For 8 crystals of space group R-3m, the table gives the Fermi velocity, formation energy and density that r2SCAN calculations in VASP 6.6.1 yield.

| crystal | mean Fermi velocity (×10⁵ m/s) | formation energy (eV/atom) | density (g/cm³) |
|---|---|---|---|
| CuPdO2 | 3.0 | −0.5689 | 7.56 |
| LiMoS2 | 4.0 | −0.9167 | 4.50 |
| RuMoN2 | 4.4 | 0.2316 | 9.45 |
| NbWSi2 | 5.0 | 0.1918 | 8.50 |
| Hg2SeS | 5.0 | −0.0671 | 9.47 |
| GaInSe2 | 5.7 | −0.4729 | 5.97 |
| Hg2TeSe | 5.9 | −0.0602 | 9.68 |
| AuPt | 7.0 | 0.0260 | 19.92 |

In most cases, a crystal with a higher density also shows a higher Fermi velocity. Compare RuMoN2 with GaInSe2: the density is 9.45 g/cm³ for RuMoN2 and 5.97 g/cm³ for GaInSe2, while the Fermi velocity is 4.4 ×10⁵ m/s and 5.7 ×10⁵ m/s. So the crystal with the higher density here has the lower Fermi velocity. The lowest density belongs to LiMoS2 (4.50 g/cm³), the highest density to AuPt (19.92 g/cm³).